Computed band gap and effective electron mass for a set of crystals of space group I-4m2

This entry collects the band gap and effective electron mass of 11 crystals of space group I-4m2. The values are results of revPBE calculations performed with GPAW 26.7.0. The crystal structures had previously been relaxed with PBEsol, and these calculations were made on the relaxed structures. It should be understood that the mean atomic mass follows from the formula and is not a calculated result.

| crystal | band gap (eV) | mean atomic mass (u) | electron mass (mₑ) |
|---|---|---|---|
| Sc2Al4GaBN8 | 2.6 | 24 | 0.545 |
| Zr2TiSiO8 | 3.5 | 32 | 1.616 |
| TiSiSn2O8 | 2.1 | 37 | 0.428 |
| MgZn2S3 | 2.7 | 42 | 0.213 |
| Hf2TiSiO8 | 3.7 | 47 | 1.641 |
| BaCaCu4O4 | 1.6 | 50 | 0.385 |
| Zn2CdS3 | 1.8 | 57 | 0.170 |
| BaCu4PbO4 | 1.4 | 66 | 0.851 |
| Zn2HgS3 | 1.1 | 71 | 0.133 |
| Mg2HgTe3 | 1.2 | 105 | 0.116 |
| Zn2HgTe3 | 0.6 | 119 | 0.053 |

In general, a higher mean atomic mass is accompanied by a smaller band gap, though the relation is not strict. An exception is found in Hf2TiSiO8 and Sc2Al4GaBN8. The mean atomic mass of Hf2TiSiO8 is higher (47 u against 24 u), but its band gap, at 3.7 eV, is larger than that of Sc2Al4GaBN8, at 2.6 eV.